Results for crystals that contain lanthanum: maximum zone-centre phonon frequency without LO shift, elastic constant C13 and elastic constant C44

The table lists maximum zone-centre phonon frequency without LO shift, elastic constant C13 and elastic constant C44 for 14 crystals that contain lanthanum, calculated with PET-OMat-S in UPET. Whether every crystal considered here can be made is not something these calculations can establish, and some exist only on paper.

| crystal | structure | max. phonon at Γ, no LO shift (cm⁻¹) | C13 (GPa) | C44 (GPa) |
|---|---|---|---|---|
| LaSmSb2Te2 | P4mm | 133.3 | 27.04 | 3.98 |
| La2Ag17 | R-3m | 198.2 | 54.53 | 14.76 |
| LaTiGa4 | P6/mmm | 218.5 | 61.48 | 67.71 |
| LaRhSn3 | I4mm | 223.0 | 54.64 | 12.25 |
| LaMnCoGe2 | I-4m2 | 269.5 | 72.42 | 61.56 |
| RbLi4La | P6/mmm | 286.0 | 3.86 | 4.51 |
| LaPd2Si3 | P6/mmm | 325.6 | 65.73 | 32.39 |
| LaScO3 | P-3m1 | 609.0 | 89.94 | 51.60 |
| La2TaNbN4 | P-6m2 | 656.5 | 154.60 | 120.70 |
| NaLaVO4 | I4mm | 685.1 | 102.47 | 52.70 |
| La2ZnSiO6 | P4/mmm | 870.3 | 107.35 | 66.35 |
| LaGdH6 | R-3m | 1117.6 | 20.77 | 30.06 |
| LaCeB8C4 | I4/mmm | 1327.7 | 83.86 | 76.24 |
| LaGdB8C4 | I4/mmm | 1346.5 | 79.86 | 66.66 |

Among these crystals, La2TaNbN4 has the highest elastic constant C44, 120.70 GPa, and LaSmSb2Te2 has the lowest, 3.98 GPa. On the whole, elastic constant C44 and elastic constant C13 rise together in this table: where the elastic constant C44 is higher, the elastic constant C13 is mostly higher too. The tendency does not hold for LaTiGa4 and LaScO3. Although the elastic constant C44 of LaTiGa4 is higher (67.71 GPa compared with 51.60 GPa), its elastic constant C13 of 61.48 GPa is lower than the 89.94 GPa of LaScO3.